## Table of electron affinity and ionisation energy for films that contain indium

Calculations with LDA in SIESTA gave electron affinity and ionisation energy for 11 films that contain indium, as tabulated below. All structures had been relaxed with PBEsol before these calculations.

```
crystal,crystal structure,film,electron affinity (eV),ionisation energy (eV)
AlGaInSb3(010),Imm2,4.4 Å,4.04,4.9
InTlSe2(101),I4/mcm,10.4 Å,3.73,4.9
Al2InAsN2(11-20),P3m1,7.0 Å,4.66,4.8
AlIn2Sb3(11-20),P3m1,6.8 Å,4.66,4.8
YInTeSe(11-20),R3m,6.3 Å,3.35,4.5
ScInN2(110),P4/mmm,4.6 Å,3.94,4.1
InBAs2(11-20),R3m,7.6 Å,4.48,5.0
TaInO4(001),P2/c,5.2 Å,4.45,7.0
GaInO3(100),C2/m,6.3 Å,5.18,7.1
In3Sb2As(11-20),P3m1,4.5 Å,3.77,5.0
ScGa2InN4(11-20),P3m1,8.4 Å,3.71,5.1
```

Knowing electron affinity gives no clear indication of ionisation energy for these crystals.